Calculated volume per atom, minimum direct gap and formation energy of crystals that contain oxygen

I calculated the volume per atom, minimum direct gap and formation energy of 8 crystals that contain oxygen with PBE, using GPAW, and put the results in the table below. The average atomic mass is fixed by the formula, so it doesn't depend on the calculations. Whether all of these crystals can be made is not something these calculations show. Some of them exist only on paper.

```
crystal	volume per atom (Å³)	minimum direct gap (eV)	mean atomic mass (u)	formation energy (eV/atom)
TiWO5 (I4mm)	17.705	0.733	44.53	-2.3925
BaSrZr2O6 (R3m)	14.788	3.273	50.34	-3.2724
LaYSc2O6 (P-3m1)	14.465	3.252	41.37	-3.4814
LaLuSc2O6 (P-3m1)	14.323	3.130	49.98	-3.4390
Cs2TaNbO6 (Fm-3m)	14.220	1.595	63.57	-2.2973
MgMoPb2O6 (C2/m)	12.944	1.867	63.06	-1.7831
KLaTi2O6 (I-42m)	12.158	1.946	36.97	-2.9853
VZn4AlO8 (P2/m)	10.520	0.580	33.39	-1.7877
```

- Crystals with a higher formation energy mostly have a smaller minimum direct gap, though not in every case.
- One case that doesn't fit is MgMoPb2O6 compared with TiWO5. The formation energy of MgMoPb2O6 is -1.7831 eV/atom and that of TiWO5 is -2.3925 eV/atom, but the minimum direct gap of MgMoPb2O6 (1.867 eV) is larger than the 0.733 eV of TiWO5.
- MgMoPb2O6 and VZn4AlO8 have nearly the same formation energy (-1.7831 eV/atom and -1.7877 eV/atom), but their minimum direct gap differs clearly: 1.867 eV against 0.580 eV.